### Results for films with (110) faces: electron affinity and band gap

The table lists the electron affinity and band gap of 11 films with (110) faces, all calculated with WC in SIESTA. Structures used here come from earlier relaxations with PBEsol.

| crystal | crystal structure | film | electron affinity (eV) | band gap (eV) |
|---|---|---|---|---|
| AlAs(110) | zinc blende | 6.0 Å | 5.06 | 0.2 |
| HgSe(110) | zinc blende | 8.8 Å | 4.59 | 0.8 |
| HgS(110) | zinc blende | 8.4 Å | 4.38 | 1.0 |
| MgSiAs2(110) | I-42d | 10.5 Å | 4.17 | 0.9 |
| GaN(110) | zinc blende | 14.6 Å | 4.10 | 1.6 |
| InAs(110) | zinc blende | 10.8 Å | 4.09 | 0.7 |
| GaCuTe2(110) | I-42d | 4.2 Å | 3.61 | 1.3 |
| Ge3Sn(110) | C2/m | 8.0 Å, H-capped | 3.52 | 1.1 |
| LaTaN2O(110) | Fmmm | 8.4 Å | 3.47 | 1.1 |
| SiGe(110) | zinc blende | 3.9 Å, H-capped | 2.76 | 2.2 |
| SnC(110) | zinc blende | 5.3 Å, H-capped | 2.34 | 2.3 |

The table shows a tendency for the electron affinity to drop as the band gap rises. HgS(110) and InAs(110) go against this tendency. HgS(110) has the larger band gap (1.0 eV against 0.7 eV), yet its electron affinity, 4.38 eV, is larger than that of InAs(110), 4.09 eV. Among the 3 crystals that contain arsenic, the band gap averages 0.6 eV. Outside this group the average is 1.4 eV.